**Results for sheets that contain nickel: band gap and net spin moment per atom**

Below are 6 sheets that contain nickel with their band gap and net spin moment per atom. All values were calculated with HSE06 using the unnamed plane-wave code. For the structures, we relied on a prior relaxation with PBEsol.

| crystal | band gap (eV) | net moment per atom (μB) |
|---|---|---|
| NiPd5Br2 | 0.000 | 0.499 |
| MnNiCl4 | 3.547 | 1.167 |
| NiHgCl4 | 3.820 | 0.333 |
| NiPO3 | 4.107 | 0.400 |
| MgNiCl4 | 4.418 | 0.333 |
| CdNiCl4 | 4.433 | 0.333 |

The band gap ranges from 0.000 eV for NiPd5Br2 up to 4.433 eV for CdNiCl4. There is a general tendency here: the net spin moment per atom is mostly smaller where the band gap is larger. Compare MnNiCl4 with NiPd5Br2. Although the band gap of MnNiCl4 is larger (3.547 eV against 0.000 eV), its net spin moment per atom is larger, at 1.167 μB against 0.499 μB.